Listed here are 20 films that contain aluminium together with their minimum direct gap and ionisation energy. The values come from LDA calculations run in VASP.

| crystal | crystal structure | film | minimum direct gap (eV) | ionisation energy (eV) |
|---|---|---|---|---|
| AlN(10-10) | wurtzite | 16.1 Å | 2.9 | 5.891 |
| ScZnAlO4(11-20) | R3m | 4.8 Å | 3.0 | 6.013 |
| YAlO3(11-20) | P3m1 | 9.9 Å | 2.9 | 5.025 |
| Ga3AlN4(010) | Cm | 6.3 Å | 2.1 | 6.106 |
| Al3In2As3P2(11-20) | R3m | 6.1 Å | 0.4 | 5.479 |
| La2AlGaO6(11-20) | R-3 | 8.1 Å | 3.3 | 6.511 |
| Al2Ga2As3P(11-20) | R3m | 5.9 Å | 0.3 | 5.456 |
| Al2O3(100) | C2/m | 22.7 Å | 4.7 | 7.021 |
| AlInAsP(11-20) | R3m | 10.1 Å | 1.2 | 5.386 |
| Al2InAs3(100) | I-4m2 | 4.1 Å | 1.7 | 5.508 |
| GaAlAs2(010) | Cm | 4.0 Å | 1.8 | 5.830 |
| Al2AsP(11-20) | P3m1 | 9.8 Å | 1.7 | 5.764 |
| AlGa2P3(11-20) | P3m1 | 5.7 Å | 0.5 | 5.661 |
| AlGaO3(001) | C2/m | 22.0 Å | 1.8 | 7.110 |
| ScAlO3(11-20) | R-3 | 5.0 Å | 3.6 | 6.502 |
| Al2GaP3(11-20) | P3m1 | 7.7 Å | 1.4 | 5.784 |
| Al4C3(11-20) | R-3m | 6.6 Å | 1.7 | 4.956 |
| GaAlP2(100) | P-4m2 | 9.6 Å | 1.2 | 5.649 |
| Al2InBSb4(11-20) | R3m | 8.4 Å | 0.7 | 4.889 |
| Al5AsP4(11-20) | R3m | 7.8 Å | 1.4 | 5.820 |

Crystals with a larger minimum direct gap tend to have a higher ionisation energy as well. Compare YAlO3(11-20) with Al2GaP3(11-20): the minimum direct gap is 2.9 eV for YAlO3(11-20) and 1.4 eV for Al2GaP3(11-20), so YAlO3(11-20) has the larger minimum direct gap. Its ionisation energy, however, is lower, 5.025 eV against 5.784 eV. The same kind of exception appears for Al4C3(11-20) and AlGa2P3(11-20). Of the two, Al4C3(11-20) has the larger minimum direct gap, 1.7 eV against 0.5 eV, but its ionisation energy is lower: 4.956 eV against 5.661 eV for AlGa2P3(11-20). On average, the ionisation energy is 6.364 eV for the 6 crystals that contain oxygen, and 5.584 eV for the rest. The ionisation energy ranges from 4.889 eV for Al2InBSb4(11-20) to 7.110 eV for AlGaO3(001).